Calculations with rVV10 in the unnamed plane-wave code gave the basal-plane lattice thermal conductivity at 300 K and maximum zone-centre phonon frequency without LO shift for 15 crystals of two elements, which are tabulated below.

```
crystal,structure,basal-plane lattice thermal conductivity at 300 K (W/(m K)),"max. phonon at Γ, no LO shift (cm⁻¹)"
MoTe2,P6_3mc,18.5,273.4
MoSe2,P6_3/mmc,39.3,330.6
BN,wurtzite,575.0,1111.4
BN,P6_3/mmc,336.8,1329.7
MoTe2,R3m,19.5,268.8
WSe2,P6_3/mmc,45.1,290.1
WSe2,P6_3mc,40.3,290.5
InS,R3m,12.9,276.7
MoSe2,R3m,37.6,327.3
SnSe2,CdI2 type,5.2,221.2
WS2,P6_3/mmc,155.1,418.2
HfS2,CdI2 type,14.0,321.5
BN,P-6m2,337.6,1328.7
InS,P-6m2,12.6,276.8
HfS2,R-3m,12.6,321.1
```

The extremes of the basal-plane lattice thermal conductivity at 300 K were 575.0 W/(m K) for BN (wurtzite) and 5.2 W/(m K) for SnSe2. A higher maximum zone-centre phonon frequency without LO shift was, as a rule, accompanied by a higher basal-plane lattice thermal conductivity at 300 K. One deviation concerned HfS2 (R-3m) and MoTe2 (R3m). Although HfS2 (R-3m) had the higher maximum zone-centre phonon frequency without LO shift, with 321.1 cm⁻¹ against 268.8 cm⁻¹, its basal-plane lattice thermal conductivity at 300 K (12.6 W/(m K)) was lower than that of MoTe2 (R3m) (19.5 W/(m K)). Averaged over the 3 crystals that contain boron, the basal-plane lattice thermal conductivity at 300 K was 416.5 W/(m K). The remaining crystals averaged 34.4 W/(m K).